## Calculated minimum direct gap, elastic constant C12 and elastic constant C33 of crystals of space group R-3m that contain selenium

My calculations with rVV10 in the unnamed plane-wave code gave the minimum direct gap, elastic constant C12 and elastic constant C33 of the 7 crystals of space group R-3m that contain selenium shown in the table.

| crystal | minimum direct gap (eV) | C12 (GPa) | C33 (GPa) |
|---|---|---|---|
| PbAs2Te2Se2 | 0.2 | 21.7 | 47.23 |
| As2Te2Se | 0.2 | 21.2 | 41.10 |
| Bi2TeSe2 | 0.5 | 23.7 | 45.60 |
| La2SeCl2F2 | 2.5 | 61.6 | 35.72 |
| Sc2Te2Se | 0.9 | 20.9 | 49.96 |
| Sc2TeSe2 | 1.4 | 24.9 | 46.30 |
| MgSc2Se4 | 1.8 | 29.1 | 37.54 |

At the top of the range for elastic constant C12 is La2SeCl2F2 with 61.6 GPa, and at the bottom is Sc2Te2Se with 20.9 GPa. In general I found that a higher elastic constant C12 goes together with a larger minimum direct gap, but not in every case. I noticed at least one case that does not fit. With 21.7 GPa, the elastic constant C12 of PbAs2Te2Se2 is higher than the 20.9 GPa of Sc2Te2Se, but the minimum direct gap of PbAs2Te2Se2 is smaller, at 0.2 eV against 0.9 eV.